# Substitution energy and maximum gap near the Fermi level for a set of point defects in crystals that contain carbon

The table lists 9 point defects in crystals that contain carbon with their substitution energy and maximum gap near the Fermi level. We calculate all values with r2SCAN+rVV10 in the unnamed plane-wave code.

```
crystal   crystal structure                                                              defect  substitution energy (eV)  max. gap near the Fermi level (eV)
Y2CN2O2            P6_3/mmc                                          Si-doped, cell of 42 atoms                       1.8                                2.37
SiC                  P6_3mc                                          Fe-doped, cell of 32 atoms                       3.9                                0.77
Al4SeC2S                I-4                                          Cl-doped, cell of 64 atoms                       0.8                                1.80
HfSiC2                 P3m1                                          Ga-doped, cell of 72 atoms                       1.8                                1.38
TiSiC2                  R3m  Hf-doped, −1% biaxial strain in the (0001) plane, cell of 64 atoms                       0.4                                1.47
Y2C3N6                 C2/m                                          Ge-doped, cell of 33 atoms                       6.0                                1.00
MnCN2                  R-3m                                          Ge-doped, cell of 32 atoms                       5.0                                0.68
Al4C3                  R-3m                                          As-doped, cell of 63 atoms                       3.1                                1.54
SrC2                 I4/mmm                                          Ba-doped, cell of 24 atoms                       0.4                                1.90
```

At the top of the maximum gap near the Fermi level scale stands Si-doped Y2CN2O2, with 2.37 eV. At the bottom stands Ge-doped MnCN2, with 0.68 eV. The table shows a trend. The substitution energy is usually lower in crystals whose maximum gap near the Fermi level is larger. Hf-doped TiSiC2 has a maximum gap near the Fermi level of 1.47 eV and a substitution energy of 0.4 eV. Si-doped Y2CN2O2 has a larger maximum gap near the Fermi level, 2.37 eV. Its substitution energy, 1.8 eV, is nonetheless higher. This pair goes against the trend. The defects are neutral. Their energies are for atoms exchanged with the pure elements.